Using PBE in VASP 6.6.1, we computed the maximum atomic spin moment and surface energy of 7 films with (10-11) faces. The table summarizes these results.

```
crystal        crystal structure   film  max. spin moment of an atom (μB)  surface energy (J/m²)
FeCu4(10-11)                R-3m  6.6 Å                             2.743                   1.63
AlCo(10-11)                 R-3m  4.7 Å                             1.475                   1.26
Al4Co(10-11)                R-3m  7.3 Å                             0.749                   1.08
NiPd(10-11)                 R-3m  9.3 Å                             0.837                   1.49
Ni2Cu3(10-11)               R-3m  6.5 Å                             0.575                   1.84
Ni4Pd(10-11)                R-3m  4.5 Å                             0.848                   1.93
TiNiO3(10-11)                R-3  8.4 Å                             1.539                   1.08
```

The table gives no clear link between the surface energy and the maximum atomic spin moment. For the 4 crystals that contain nickel, the maximum atomic spin moment averages 0.950 μB. For the others, it averages 1.656 μB. At 2.743 μB, FeCu4(10-11) shows the largest maximum atomic spin moment of the set. Ni2Cu3(10-11) shows the smallest, with 0.575 μB.